This table covers 15 crystals that contain aluminium. For each, the elastic constant C12, Poisson's ratio and elastic constant C33 were computed with MACE-MPA-0+D3(BJ). MACE was used.

| crystal | structure | C12 (GPa) | Poisson's ratio | C33 (GPa) |
|---|---|---|---|---|
| AlAgPt3O8 | R3m | 130 | 0.4263 | 215 |
| LaAl2BiO6 | P-3m1 | 149 | 0.4145 | 290 |
| AlCd2AgTe4 | I-42m | 36 | 0.3673 | 48 |
| ScAlIn2O6 | P-6m2 | 150 | 0.3155 | 266 |
| Al5InP6 | P3m1 | 72 | 0.3109 | 171 |
| AlGaPN | P3m1 | 66 | 0.3082 | 198 |
| GaAlSb2 | P3m1 | 45 | 0.3043 | 110 |
| GaAlP2 | P3m1 | 72 | 0.3003 | 193 |
| AlInO3 | R-3 | 145 | 0.2991 | 329 |
| ScAlGaN3 | P3m1 | 157 | 0.2779 | 477 |
| AlIn7Te2Se3S3 | P3m1 | 25 | 0.2768 | 35 |
| LaYScAlO6 | R3 | 133 | 0.2745 | 262 |
| Sc2AlGaO6 | R-3 | 166 | 0.2686 | 191 |
| HfAl2PbO6 | P4/mmm | 140 | 0.2427 | 291 |
| AlGaSeS | P3m1 | 33 | 0.2280 | 35 |

At the top of the range in elastic constant C12 stands Sc2AlGaO6, with 166 GPa. At the bottom stands AlIn7Te2Se3S3, with 25 GPa. A tendency is seen between elastic constant C12 and elastic constant C33. Where the elastic constant C12 is higher, the elastic constant C33 is mostly higher too. One exception is Sc2AlGaO6 compared with HfAl2PbO6: Sc2AlGaO6 has the higher elastic constant C12 of the two (166 GPa against 140 GPa), yet its elastic constant C33 is lower (191 GPa against 291 GPa). Averaged over the 7 crystals that contain oxygen, the elastic constant C12 is 145 GPa. Averaged over the others, it is 63 GPa.